For 12 crystals that contain nitrogen, the effective electron mass and volume per atom were calculated with PBE in CP2K and are given in the table.

```
crystal,structure,electron mass (mₑ),volume per atom (Å³)
Al2GaIn3N6,P31m,0.1,13.604
Ge3Sn3N8,C2,0.1,13.548
HfGe5N8,I-4,0.2,12.419
YAlGa4N6,Cm,0.2,12.615
SiGe4SnN8,Pm,0.2,13.184
ScAl2N3,Cm,0.4,11.876
Sc2AlIn2N5,R3m,0.4,11.588
Sc2InN3,Immm,0.4,12.073
YAl3InN5,Imm2,0.4,10.745
HfTiW2N4O4,Cm,0.6,13.357
YScAlInN4,Pmm2,0.7,12.306
InBN2,R-3m,0.8,9.235
```

A tendency is seen for the volume per atom to be smaller in crystals whose effective electron mass is larger. An exception is YScAlInN4: its effective electron mass is larger than that of YAl3InN5 (0.7 mₑ against 0.4 mₑ), yet its volume per atom is larger (12.306 Å³ against 10.745 Å³).